The table below lists the maximum atomic spin moment and maximum gap near the Fermi level of 12 point defects in crystals that contain nitrogen, calculated with PBEsol+D3(BJ) in GPAW. I should mention that the geometries were relaxed with PBEsol before these calculations were done.

| crystal | crystal structure | defect | max. spin moment of an atom (μB) | max. gap near the Fermi level (eV) |
|---|---|---|---|---|
| Si2GeN4 | I-42d | Ga-doped, cell of 28 atoms | 0.048 | 3.0 |
| Li4NCl | C2/m | Pb-doped, −1.5% biaxial strain in the (10-10) plane, cell of 24 atoms | 0.115 | 0.3 |
| GaAl3N4 | P-43m | C-doped, cell of 32 atoms | 0.160 | 2.5 |
| Al2In2PN3 | Pm | In vacancy (next to 2 N and 2 P), −2.4% biaxial strain in the (001) plane, cell of 31 atoms | 0.170 | 0.4 |
| Al2GaN3 | Cmc2_1 | C-doped, cell of 36 atoms | 0.171 | 2.8 |
| AlGaIn2N4 | Pc | In vacancy (site 2 of 2), cell of 31 atoms | 0.184 | 0.6 |
| LiCSN | P6_3mc | Pb-doped, cell of 32 atoms | 0.184 | 2.5 |
| BN | – | Sn-doped, sheet, cell of 32 atoms | 0.197 | 3.5 |
| SrSi6N8 | Imm2 | 12.5% C | 0.210 | 1.9 |
| SiGeN2O | P2_1 | 25% F | 0.217 | 1.6 |
| Ga5InN6 | Cm | Ga vacancy (site 5 of 5), cell of 35 atoms | 0.231 | 0.8 |
| Si3N4 | I-43d | Si vacancy, cell of 27 atoms | 0.236 | 3.3 |

The maximum atomic spin moment ranges from 0.048 μB for Ga-doped Si2GeN4 to 0.236 μB for the Si vacancy in Si3N4. The maximum atomic spin moment does not follow the maximum gap near the Fermi level in any obvious pattern here.